Crystals that contain magnesium and their formation energy and volume per atom

Set out below are the formation energy and volume per atom of 12 crystals that contain magnesium. Every value was calculated with MACE, using MACE-MPA-0+D3(BJ). The calculations leave open whether every crystal considered here can be produced, and certain of them are known only as hypothetical structures.

\begin{tabular}{lrrr}
\hline
crystal & structure & formation energy (eV/atom) & volume per atom (Å³) \\
\hline
Mg2Hg4Te3Se3 & P3m1 & -0.42 & 31.48 \\
Mg4Te3Se & P3m1 & -0.91 & 31.26 \\
MgCdSeS & P3m1 & -0.99 & 25.65 \\
MgHfIn6O12 & C2 & -2.00 & 15.10 \\
MgHgO2 & P3m1 & -1.54 & 14.61 \\
Mg5ZnO6 & P31m & -2.64 & 11.85 \\
MgSnO3 & Cmcm & -2.21 & 10.92 \\
Mg2SiSnO6 & Cm & -2.49 & 10.74 \\
MgSiO3 & R-3c & -2.76 & 10.59 \\
MgAlGaO4 & Imma & -2.78 & 10.02 \\
Mg3Zn2O5 & I4/mmm & -2.37 & 9.62 \\
Mg3Zn2O5 & R-3m & -2.37 & 9.60 \\
\hline
\end{tabular}

A larger volume per atom tends to accompany a higher formation energy in this table. Compare MgSiO3 with Mg3Zn2O5 (R-3m). With 10.59 Å³ against 9.60 Å³, MgSiO3 has a larger volume per atom, yet its formation energy of -2.76 eV/atom is lower than the -2.37 eV/atom of Mg3Zn2O5 (R-3m). The formation energy ranges from -2.78 eV/atom for MgAlGaO4 to -0.42 eV/atom for Mg2Hg4Te3Se3.